### Crystals of space group P-62m that contain boron: formation energy, density and lattice parameter a

For 13 crystals of space group P-62m that contain boron, the formation energy, density and lattice parameter a were calculated with PBEsol in VASP 6.6.1, and the results are collected below. The mean atomic mass in the table is not a result of the calculations but follows directly from the formula.

| crystal | formation energy (eV/atom) | density (g/cm³) | a (Å) | mean atomic mass (u) |
|---|---|---|---|---|
| Fe6Ge2B | -0.238 | 8.24 | 6.230 | 54.6 |
| YRuB | -0.259 | 7.66 | 6.665 | 66.9 |
| Ti6Ga2B | -0.466 | 5.42 | 6.936 | 48.6 |
| Ti3Ni3Si2B | -0.475 | 5.96 | 6.834 | 43.0 |
| HfMnB | -0.576 | 11.31 | 6.162 | 81.4 |
| VFeB | -0.640 | 7.06 | 5.698 | 39.2 |
| NbFeB | -0.641 | 8.25 | 5.920 | 53.2 |
| HfFeB | -0.669 | 11.83 | 6.165 | 81.7 |
| TaFeB | -0.694 | 12.85 | 5.909 | 82.5 |
| Ti6Si2B | -0.707 | 4.58 | 6.727 | 39.4 |
| HfCoB | -0.726 | 12.00 | 6.010 | 82.7 |
| Rb3Ta3B2O12 | -2.706 | 6.28 | 8.866 | 50.6 |
| K3Ta3B2O12 | -2.718 | 5.52 | 8.813 | 43.7 |

Crystals with a larger lattice parameter a tend to have a lower density. Not every pair fits, however. Compared with VFeB, HfFeB has the larger lattice parameter a, 6.165 Å against 5.698 Å, and still its density of 11.83 g/cm³ is higher than the 7.06 g/cm³ of VFeB. The comparison of NbFeB with HfCoB shows that a similar lattice parameter a (5.920 Å and 6.010 Å) does not imply a similar density (8.25 g/cm³ and 12.00 g/cm³).